Below are 9 crystals of space group P4/mmm that contain bromine. Their formation energy and band gap come from PBE calculations carried out in GPAW. Band gaps calculated with PBE are usually smaller than measured ones.

| crystal | formation energy (eV/atom) | band gap (eV) |
|---|---|---|
| Cs2CdPbBr2Cl4 | -1.4862 | 1.83 |
| Cs2CdPbBr5Cl | -1.3879 | 1.42 |
| Cs2PdBr4 | -1.3195 | 1.40 |
| K2PdBr4 | -1.2703 | 1.18 |
| Cs2SnPbBr6 | -1.3593 | 1.06 |
| Rb2SnPbBr6 | -1.2995 | 1.03 |
| CsSnBr2Cl | -1.3817 | 0.64 |
| NaSnIBr2 | -0.9391 | 0.20 |
| CsTlI2Br | -1.0659 | 0.00 |

The band gap ranges from 0.00 eV for CsTlI2Br to 1.83 eV for Cs2CdPbBr2Cl4. Comparing any two crystals, the one with the higher formation energy usually has the smaller band gap. The tendency does not hold for K2PdBr4 and CsSnBr2Cl. Although K2PdBr4 has the higher formation energy, -1.2703 eV/atom compared with -1.3817 eV/atom, its band gap of 1.18 eV is larger than the 0.64 eV of CsSnBr2Cl. Although the formation energy of Cs2CdPbBr5Cl (-1.3879 eV/atom) is close to that of CsSnBr2Cl (-1.3817 eV/atom), their band gaps differ clearly: 1.42 eV against 0.64 eV. The 4 crystals that contain lead have a mean band gap of 1.33 eV, the others one of 0.68 eV.